Films that contain hafnium: calculated work function and surface energy

Listed below are 10 films that contain hafnium, each with its work function and surface energy as calculated with PBE in GPAW 26.7.0 with local orbitals.

| crystal | crystal structure | film | work function (eV) | surface energy (J/m²) |
|---|---|---|---|---|
| HfMoC(11-20) | P3m1 | 6.3 Å | 3.37 | 2.8 |
| HfNbN2(11-20) | P-6m2 | 9.1 Å | 3.93 | 2.6 |
| HfSi(001) | Pnma | 10.5 Å | 4.04 | 2.3 |
| HfC(001) | rock salt | 9.3 Å | 4.00 | 1.8 |
| HfTiN2(10-10) | P-3m1 | 5.3 Å | 3.97 | 1.7 |
| HfN(001) | rock salt | 4.5 Å | 2.71 | 1.6 |
| HfNbC2(110) | P4/mmm | 9.1 Å | 3.61 | 1.6 |
| ZrHfN2(110) | P4/mmm | 11.4 Å | 2.37 | 1.5 |
| HfSn2(0001) | P6_222 | 10.3 Å | 4.02 | 1.2 |
| HfPtSi2(100) | Pmn2_1 | 8.2 Å | 4.25 | 1.1 |

Across these crystals, the surface energy does not follow the work function in any evident way. With 4.25 eV, HfPtSi2(100) has the largest work function in the table, and ZrHfN2(110) has the smallest, at 2.37 eV.